The table below holds 13 crystals of space group Pmma. Its columns give the mean nearest-neighbour distance and minimum direct gap. The values come from calculations with PBE in VASP. The column for mean atomic mass comes from the chemical formula alone.

```
crystal	mean atomic mass (u)	mean nearest-neighbour distance (Å)	minimum direct gap (eV)
SnSiO4	35.1	1.719	2.141
HfSiO4	45.1	1.728	4.311
ZrSiO4	30.6	1.734	4.179
ZnCdSiO4	38.6	1.890	1.072
NbAlO4	30.6	1.906	3.500
LuScAl2O6	37.0	1.942	3.727
LaLuAl2O6	46.4	1.989	4.358
LiSbO2	40.2	2.042	2.129
ZnCdSnO4	51.5	2.061	0.474
Li2BiSbO4	51.1	2.144	0.761
LaZrNO2	55.2	2.164	1.418
Si5Ge	35.5	2.374	0.713
Sr6SiGeO2	65.8	2.688	0.209
```

Of all crystals in the table, LaLuAl2O6 has the largest minimum direct gap, at 4.358 eV. The smallest minimum direct gap belongs to Sr6SiGeO2, at 0.209 eV. Look at the mean nearest-neighbour distance and the minimum direct gap side by side. Where the mean nearest-neighbour distance is larger, the minimum direct gap is mostly smaller. Compare LaLuAl2O6 with SnSiO4. The mean nearest-neighbour distance of LaLuAl2O6 is larger, 1.989 Å against 1.719 Å. But the minimum direct gap of LaLuAl2O6 is larger, 4.358 eV against 2.141 eV. The mean nearest-neighbour distance of SnSiO4 is 1.719 Å, and that of ZrSiO4 is 1.734 Å. These are close. The minimum direct gap is not: 2.141 eV for SnSiO4, 4.179 eV for ZrSiO4.